Calculated minimum direct gap, mean nearest-neighbour distance and formation energy of crystals of space group Imm2

We calculated the minimum direct gap, mean nearest-neighbour distance and formation energy of 12 crystals of space group Imm2 with PBE, using Quantum ESPRESSO, and collect the results here. The column with the mean atomic mass needs no calculation, since it follows from the formula.

\begin{tabular}{lrrrr}
\hline
crystal & mean atomic mass (u) & minimum direct gap (eV) & mean nearest-neighbour distance (Å) & formation energy (eV/atom) \\
\hline
Ge3PbSe2S2 & 80.89 & 0.449 & 2.626 & -0.2655 \\
Zn3Te2Se & 88.39 & 0.928 & 2.551 & -0.5275 \\
Al3Ga2As3P2 & 50.71 & 1.376 & 2.420 & -0.4773 \\
Si2Sn & 58.29 & 0.675 & 2.453 & 0.1271 \\
YScAlN3 & 33.81 & 1.191 & 2.167 & -1.4103 \\
Zn5Te2SeS2 & 72.52 & 0.962 & 2.490 & -0.6075 \\
Ga5SbP4 & 59.43 & 0.486 & 2.412 & -0.3389 \\
Sc4GaIn2N7 & 41.23 & 1.168 & 2.230 & -0.9551 \\
ScAlInN3 & 38.13 & 1.922 & 2.140 & -0.8096 \\
AlIn2As2P & 72.91 & 0.333 & 2.544 & -0.3228 \\
HfTiPb2O6 & 73.68 & 2.824 & 2.050 & -2.3911 \\
In2Se3 & 93.31 & 0.282 & 2.596 & -0.5182 \\
\hline
\end{tabular}

The mean nearest-neighbour distance and the minimum direct gap tend to move in opposite directions, so a larger mean nearest-neighbour distance usually comes with a smaller minimum direct gap. The trend does not hold for Zn5Te2SeS2 and Ga5SbP4. With 2.490 Å against 2.412 Å, Zn5Te2SeS2 has the larger mean nearest-neighbour distance, and still its minimum direct gap, at 0.962 eV, is larger than that of Ga5SbP4, at 0.486 eV. The mean nearest-neighbour distance spans from 2.050 Å for HfTiPb2O6 to 2.626 Å for Ge3PbSe2S2.